## Computed volume per atom, band gap and formation energy of crystals that contain oxygen

This log entry collects the volume per atom, band gap and formation energy of 12 crystals that contain oxygen, calculated at the PBEsol level in the unnamed plane-wave code. For reference, the mean atomic mass is read off the formula rather than calculated.

```
crystal,structure,volume per atom (Å³),band gap (eV),mean atomic mass (u),formation energy (eV/atom)
ZnCd2SnO4,P3m1,15.444,0.000,59.11,-1.0494
CuHgPb2O4,P4/mmm,16.264,0.000,92.82,-0.7378
Pt3TeO6,R3,12.992,0.000,80.88,-0.2562
MoO3,P4/ncc,13.459,0.648,35.99,-1.9645
Cs2O,R-3m,33.800,0.929,93.94,-1.0765
MgZn3O4,Pm-3m,9.623,1.148,35.56,-1.7160
NaAuRe2O8,I-4,13.690,1.237,60.03,-1.4173
LiNb2AgO6,R3,11.467,2.112,39.66,-2.2393
Zr2TiGeO8,Cmm2,11.275,2.143,35.91,-2.8861
Zr2SiGeO8,Cmm2,10.590,2.533,34.26,-2.7342
Sr2CdWO6,Pmmn,13.922,2.925,56.75,-2.3879
MgSiO3,Pnma,8.188,5.781,20.08,-2.7425
```

There is a general tendency for a larger band gap to come with a lower formation energy. Compared with MoO3, NaAuRe2O8 has a larger band gap, 1.237 eV against 0.648 eV, and nevertheless a higher formation energy, -1.4173 eV/atom against -1.9645 eV/atom. Pt3TeO6 has the highest formation energy of the set, -0.2562 eV/atom, while the lowest formation energy is that of Zr2TiGeO8, -2.8861 eV/atom.